This table summarizes calculated values of formation energy, elastic constant C44, longitudinal speed of sound and transverse speed of sound for 17 crystals that contain nitrogen. Each value comes from SevenNet-0, as implemented in SevenNet.

```
crystal,structure,formation energy (eV/atom),C44 (GPa),longitudinal speed of sound (km/s),transverse speed of sound (km/s)
TiN,rock salt,-1.7962,94.76,9.6,5.2
Zr6C5N,P-3m1,-1.0232,155.57,8.0,4.6
MgGeN2,R-3m,-0.3809,75.61,7.7,4.2
Ga3InN4,Pm-3m,0.0712,152.34,7.5,4.0
Zr4CrC2N3,I4/mmm,-1.0864,93.45,7.4,4.1
CrMoN2,P3m1,-0.4228,33.87,7.3,3.0
ZrMo3N4,P-6m2,-0.6051,58.79,6.6,2.5
TaNb3N4,P-6m2,-1.0137,138.99,6.6,3.0
Zr2HfN3,I4/mmm,-1.7362,75.15,6.6,3.3
ZrWN2,P-3m1,-0.8245,62.85,6.6,2.8
V2CrWN4,P-3m1,-0.7222,37.83,6.5,2.9
Cr3GaN,Pm-3m,-0.3624,29.54,6.4,2.7
Mg2Ni3N,R-3m,0.0731,41.09,6.3,3.1
ZrHfW2N4,P-3m1,-0.8465,70.31,6.2,2.7
Ta3W2N5,P-6m2,-0.6639,88.25,5.7,2.8
Hf3V2N5,R-3m,-1.4515,79.55,5.6,2.5
Sn3N4,P6_3/m,0.2395,19.58,5.0,2.2
```

Crystals with a higher transverse speed of sound tend to have a higher longitudinal speed of sound as well. Among the departures from this tendency is Mg2Ni3N. Its transverse speed of sound of 3.1 km/s exceeds the 2.5 km/s of ZrMo3N4, whereas its longitudinal speed of sound (6.3 km/s) is lower than the 6.6 km/s found for ZrMo3N4.

Another exception is found in Zr2HfN3 and CrMoN2. Here Zr2HfN3 has the higher transverse speed of sound, 3.3 km/s against 3.0 km/s for CrMoN2, while its longitudinal speed of sound of 6.6 km/s is lower than that of CrMoN2, which is 7.3 km/s. The highest transverse speed of sound in the table belongs to TiN (5.2 km/s), and the lowest to Sn3N4 (2.2 km/s).